# Crystals that contain copper and their densities of states near the Fermi level

The table below covers 14 crystals that contain copper. The densities of states near the Fermi level in it were calculated with r2SCAN, using the unnamed plane-wave code. The structures weren't relaxed again. They had been relaxed with PBEsol before. The mean atomic mass isn't something we calculated. It follows directly from the formula.

```
crystal      structure  mean atomic mass (u)  DOS within 0.2 eV of the Fermi level (states/eV per atom)
AlCu              C2/m                    45                                                       0.19
NiCu2Pt           C2/m                    95                                                       0.57
ZrCu                Cm                    77                                                       0.89
ZnCu              R-3m                    64                                                       0.26
CuAg3Au2Sn2       Amm2                   127                                                       0.25
Al2Co3Cu3         R-3m                    53                                                       0.68
CoCu2           I4/mmm                    62                                                       0.66
Co2Cu             P2/m                    60                                                       0.66
Co3Ni4Cu          P2/m                    59                                                       0.86
TiCu2Mo           P4mm                    68                                                       0.98
Al3Cu2            C2/m                    42                                                       0.29
Co2CuW            P3m1                    91                                                       0.86
Al3Cu4            R-3m                    48                                                       0.30
CuAg5Sn2          Pmm2                   105                                                       0.27
```

So here the mean atomic mass doesn't follow the density of states near the Fermi level in any obvious way. The density of states near the Fermi level spans from 0.19 states/eV per atom for AlCu up to 0.98 states/eV per atom for TiCu2Mo. For the density of states near the Fermi level, the 5 crystals that contain cobalt give a mean of 0.74 states/eV per atom, and all the others a mean of 0.44 states/eV per atom.